## Density of states near the Fermi level, maximum shift of a host atom and outward shift of the neighbours: values for silicon vacancies

Listed here are 15 silicon vacancies with their density of states near the Fermi level, maximum shift of a host atom and outward shift of the neighbours. The values were calculated with PBEsol, using VASP.

| crystal | crystal structure | defect | DOS within 0.4 eV of the Fermi level (states/eV per atom) | max. shift of a host atom (Å) | mean outward shift of neighbours (Å) |
|---|---|---|---|---|---|
| Si3Sn2 | R3m | Si vacancy (site 2 of 6), cell of 29 atoms | 0.2 | 0.5 | −0.39 |
| TaSiAs | P4/nmm | Si vacancy, cell of 23 atoms | 0.3 | 0.1 | −0.03 |
| Si8GeC3 | P3m1 | Si vacancy (site 3 of 8), cell of 35 atoms | 0.2 | 0.5 | 0.05 |
| Si5C | Imm2 | Si vacancy (next to 1 C), cell of 29 atoms | 0.2 | 0.5 | 0.29 |
| NiSi | P2_13 | Si vacancy, cell of 31 atoms | 0.3 | 0.1 | 0.07 |
| Pd4SiGe | P-6 | Si vacancy (site 1 of 2), cell of 35 atoms | 0.3 | 0.2 | 0.03 |
| Al8Si3C3 | C2/m | Si vacancy (8-fold site), cell of 27 atoms | 0.2 | 0.5 | −0.23 |
| WSi2 | I4/mmm | Si vacancy, −3.6% biaxial strain in the (001) plane, cell of 26 atoms | 0.3 | 0.1 | −0.03 |
| ZrTi3Si3Ge | Pm | Si vacancy (site 2 of 3), cell of 31 atoms | 0.5 | 0.1 | −0.02 |
| WSi4C5 | R3m | Si vacancy (site 2 of 4), cell of 39 atoms | 0.2 | 0.2 | 0.21 |
| ZrTi3Si8 | Amm2 | Si vacancy (next to 2 Si, 4 Ti and 2 Zr), cell of 35 atoms | 0.3 | 0.5 | −0.06 |
| PdPtSi | Amm2 | Si vacancy (next to 5 Pd and 4 Pt), cell of 35 atoms | 0.3 | 0.4 | −0.05 |
| Si3C | P-4m2 | Si vacancy (next to 2 C), cell of 31 atoms | 0.2 | 0.5 | 0.31 |
| Ta5Si3 | I4/mcm | Si vacancy (10-fold site), cell of 31 atoms | 0.4 | 0.1 | −0.02 |
| Si5GeC4 | Cm | Si vacancy (site 5 of 5), cell of 29 atoms | 0.0 | 1.9 | 0.00 |

The outward shift of the neighbours is largest for the Si vacancy in Si3C and smallest for the Si vacancy in Si3Sn2, the two values being 0.31 Å and −0.39 Å. Sorting the crystals by density of states near the Fermi level leaves the outward shift of the neighbours without any clear pattern. Among the entries, 6 crystals contain carbon. Their mean outward shift of the neighbours is 0.10 Å, while that of the others is −0.06 Å.